# Distance to the site's neighbours and maximum gap near the Fermi level across point defects in crystals that contain selenium

Below are the distance to the site's neighbours and maximum gap near the Fermi level of 14 point defects in crystals that contain selenium, each calculated with PBEsol using VASP.

\begin{tabular}{lrrrr}
\hline
crystal & crystal structure & defect & mean distance to neighbours (Å) & max. gap near the Fermi level (eV) \\
\hline
ZnCdSe2 & P-4m2 & Al-doped, cell of 32 atoms & 2.4388 & 0.694 \\
Mo2SeS3 & – & 5.56\% P, sheet & 2.4393 & 1.649 \\
ZrSeS & – & P-doped, sheet, cell of 36 atoms & 2.5206 & 0.460 \\
MoSe2 & – & As-doped, sheet, cell of 36 atoms & 2.5558 & 1.526 \\
Pb2SeS & R-3m & Al-doped, cell of 28 atoms & 2.5639 & 0.506 \\
Zn2TeSe & P-4m2 & Cl-doped, cell of 32 atoms & 2.6292 & 0.872 \\
Sn3Se2S4 & – & 16.7\% As, sheet & 2.7039 & 0.504 \\
Cd3Te2Se & Imm2 & 10\% Sb & 2.7344 & 0.345 \\
Mg2SeS & R-3m & Br-doped, cell of 32 atoms & 2.8108 & 1.810 \\
Mg3ZnSe4 & R-3m & 6.25\% Br & 2.8457 & 0.933 \\
Zn5TeSe4 & I-4m2 & 10\% Sb & 2.8970 & 0.427 \\
In2Se3 & P6\_1 & Br-doped, cell of 30 atoms & 2.9268 & 0.865 \\
Sb4Te3Se3 & – & As-doped, sheet, cell of 20 atoms & 2.9715 & 0.369 \\
Na2Li2TeSe & R3m & 12.5\% Zn & 3.1169 & 1.474 \\
\hline
\end{tabular}

Of all entries, Br-doped Mg2SeS shows the largest maximum gap near the Fermi level, 1.810 eV. At the other end is Cd3Te2Se with 10% Sb, with 0.345 eV. Across this table, knowing the distance to the site's neighbours says little about the maximum gap near the Fermi level.